Computed net spin moments per atom for a set of crystals that contain tellurium

For 9 crystals that contain tellurium, the net spin moments per atom listed here were obtained from calculations with PBE, carried out in GPAW. Unlike the other columns, the mean atomic mass requires no calculation, being fixed by the formula.

```json
[
  {"crystal": "Ni2TeO", "structure": "P2_1/m", "mean atomic mass (u)": 65, "net moment per atom (μB)": 0.078},
  {"crystal": "Mn6TeSe5", "structure": "R32", "mean atomic mass (u)": 71, "net moment per atom (μB)": 0.000},
  {"crystal": "K2MnTe2", "structure": "Ibam", "mean atomic mass (u)": 78, "net moment per atom (μB)": 1.000},
  {"crystal": "MgMn2Te3", "structure": "P-3m1", "mean atomic mass (u)": 86, "net moment per atom (μB)": 0.001},
  {"crystal": "Mg3CdNi2Te6", "structure": "Pm", "mean atomic mass (u)": 89, "net moment per atom (μB)": 0.190},
  {"crystal": "CeTeO", "structure": "P3m1", "mean atomic mass (u)": 95, "net moment per atom (μB)": 0.019},
  {"crystal": "V4AlTe8", "structure": "F-43m", "mean atomic mass (u)": 96, "net moment per atom (μB)": 0.385},
  {"crystal": "Mn2CdTe3", "structure": "P-3m1", "mean atomic mass (u)": 101, "net moment per atom (μB)": 0.004},
  {"crystal": "CrMoTe6", "structure": "Fm-3m", "mean atomic mass (u)": 114, "net moment per atom (μB)": 0.248}
]
```

Within this set of crystals, the mean atomic mass shows no evident dependence on the net spin moment per atom. The largest net spin moment per atom in the table belongs to K2MnTe2 (1.000 μB). The smallest is that of Mn6TeSe5 (0.000 μB).